### Films that contain bismuth: electron affinity and ionisation energy

The table below lists the electron affinity and ionisation energy of 11 films that contain bismuth, calculated with PBE in GPAW. Each crystal structure had first been relaxed with PBEsol, and these calculations build on that.

```
crystal          crystal structure                     film  electron affinity (eV)  ionisation energy (eV)
Na3Bi(0001)               P6_3/mmc                   19.3 Å                    2.78                     2.8
BiSbTe4(010)                  C2/m                    9.2 Å                    3.97                     4.1
BiSb3(11-20)                   R3m                    8.7 Å                    3.96                     4.1
Ga3Bi2Sb(110)                    –  13 Å, Sb at the surface                    4.07                     4.1
Ga2BiSb(110)                     –   9 Å, Sb at the surface                    3.87                     4.2
AlGaBi2(11-20)                P3m1                   11.2 Å                    3.89                     4.3
BiAs(11-20)                    R3m                   12.6 Å                    4.40                     4.5
NaBiS2(11-20)                    –   8 Å, Bi at the surface                    2.94                     4.7
Bi2SeO2(101)                I4/mmm                    3.7 Å                    3.15                     4.8
AgBiS2(11-20)                 R-3m                    6.2 Å                    4.41                     5.1
BaLaHfBiO6(001)                  –   9 Å, Bi at the surface                    2.43                     5.2
```

The electron affinity does not follow the ionisation energy in any clear way here. The electron affinity ranges from 2.43 eV for BaLaHfBiO6(001) up to 4.41 eV for AgBiS2(11-20).